Computed values for crystals of space group P4mm that contain rhodium: lattice parameter c, basal-plane product of resistivity and mean free path and volume per atom

The table below lists the calculated lattice parameter c, basal-plane product of resistivity and mean free path and volume per atom of 8 crystals of space group P4mm that contain rhodium, obtained with PBEsol in GPAW 26.7.0.

```
crystal    c (Å)  basal-plane product of resistivity and mean free path (×10⁻¹⁶ Ω m²)  volume per atom (Å³)
TiAlCoRh  5.7626                                                                11.21                  13.0
Cu2PtRh   7.1438                                                                 6.05                  13.0
NbAlCoRh  6.7117                                                                 8.64                  13.4
PtRhMo2   8.0144                                                                 7.24                  14.8
TaAlCoRh  6.7025                                                                 9.02                  13.5
HfAlCoRh  5.8830                                                                10.63                  14.3
PtRhIr2   7.7090                                                                 4.24                  14.2
PtRhRu2   7.6676                                                                 3.92                  13.8
```

The basal-plane product of resistivity and mean free path spans from 3.92 ×10⁻¹⁶ Ω m² for PtRhRu2 up to 11.21 ×10⁻¹⁶ Ω m² for TiAlCoRh. There is a general trend for the lattice parameter c to be smaller where the basal-plane product of resistivity and mean free path is larger. PtRhMo2 does not fit this tendency: its basal-plane product of resistivity and mean free path is larger than that of PtRhRu2 (7.24 ×10⁻¹⁶ Ω m² against 3.92 ×10⁻¹⁶ Ω m²), yet its lattice parameter c is larger (8.0144 Å against 7.6676 Å). Calculations of this kind do not tell us whether all of these crystals can actually be made, and some of them exist only on paper.